# Crystals that contain lithium: calculated elastic constant C33, Young's modulus and elastic constant C12

The values in the table below are the elastic constant C33, Young's modulus and elastic constant C12 of 14 crystals that contain lithium, calculated with PET-OMAD-S using UPET.

| crystal | structure | C33 (GPa) | Young's modulus (GPa) | C12 (GPa) |
|---|---|---|---|---|
| LiPN2 | I-42d | 208 | 237.8 | 17 |
| NaLiAsPN4 | I-4 | 121 | 156.9 | 35 |
| LiBS2 | I-42d | 83 | 102.5 | 33 |
| LiLaSi | P6_3/mmc | 60 | 81.5 | 31 |
| Li9Ge4 | P6_3/mmc | 105 | 59.7 | 29 |
| Li4In2CdPd | R3m | 103 | 53.0 | 37 |
| BaLiBi | P6_3/mmc | 37 | 49.2 | 11 |
| LiGaSnS4 | I-4 | 47 | 36.4 | 11 |
| LiPt2S3 | R-3m | 43 | 34.4 | 39 |
| NaLiPdH4 | I-4m2 | 51 | 29.4 | 20 |
| Li2CdSiTe4 | I-4 | 37 | 29.3 | 20 |
| Li2PbAsP | P4mm | 71 | 27.6 | 44 |
| KLiHgTe2 | I-4m2 | 33 | 18.9 | 8 |
| Li6InAuS4 | R-3 | 66 | 15.8 | 26 |

The Young's modulus and the elastic constant C33 broadly go together here, so that a higher Young's modulus usually comes with a higher elastic constant C33. Not every pair fits, though. BaLiBi has a Young's modulus of 49.2 GPa and Li6InAuS4 one of 15.8 GPa, so BaLiBi is the one with the higher Young's modulus, and still its elastic constant C33 of 37 GPa is lower than the 66 GPa of Li6InAuS4.